Worked example: maximum gap near the Fermi level and distance to the site's neighbours of silicon-doped crystals

Using GPAW with PBEsol, maximum gap near the Fermi level and distance to the site's neighbours were computed for 11 silicon-doped crystals, and these values make up the table below.

| crystal | crystal structure | defect | max. gap near the Fermi level (eV) | mean distance to neighbours (Å) |
|---|---|---|---|---|
| BiSbTe3 | – | Si-doped, sheet, cell of 30 atoms | 0.2 | 2.8177 |
| Al3BAs4 | Amm2 | Si-doped, cell of 32 atoms | 0.3 | 2.4830 |
| GaAs | wurtzite | Si-doped, cell of 36 atoms | 0.3 | 2.4118 |
| B3BiSbAs | P3m1 | Si-doped, cell of 24 atoms | 0.5 | 2.1044 |
| Ga3AlAs4 | P3m1 | Si-doped, cell of 32 atoms | 0.5 | 2.4039 |
| GeBiSbTe4 | – | Si-doped, sheet, cell of 28 atoms | 0.5 | 2.9012 |
| Li7VAs4 | C2/c | Si-doped, cell of 24 atoms | 0.6 | 2.6308 |
| GeB12C2 | Cm | Si-doped, cell of 30 atoms | 1.2 | 2.1193 |
| TiO2 | P4_2/mnm | Si-doped, cell of 24 atoms | 1.8 | 1.8281 |
| C | diamond | Si-doped, cell of 32 atoms | 3.6 | 1.7523 |
| BPO4 | I-4 | Si-doped, cell of 30 atoms | 6.9 | 1.6303 |

The distance to the site's neighbours ranges from 1.6303 Å for Si-doped BPO4 up to 2.9012 Å for Si-doped GeBiSbTe4. As a rule, though not without exceptions, a larger maximum gap near the Fermi level goes with a smaller distance to the site's neighbours in this table. Compare Si-doped GeBiSbTe4 with Si-doped Al3BAs4. With 0.5 eV against 0.3 eV, Si-doped GeBiSbTe4 has the larger maximum gap near the Fermi level, and still its distance to the site's neighbours is larger: 2.9012 Å against 2.4830 Å. Si-doped Li7VAs4 and Si-doped GaAs do not follow the tendency either. Here Si-doped Li7VAs4 has the larger maximum gap near the Fermi level, at 0.6 eV against 0.3 eV for Si-doped GaAs, while its distance to the site's neighbours is larger, with 2.6308 Å against 2.4118 Å. If only the 3 crystals that contain antimony are taken, the mean distance to the site's neighbours is 2.6078 Å. Without them it is 2.1574 Å.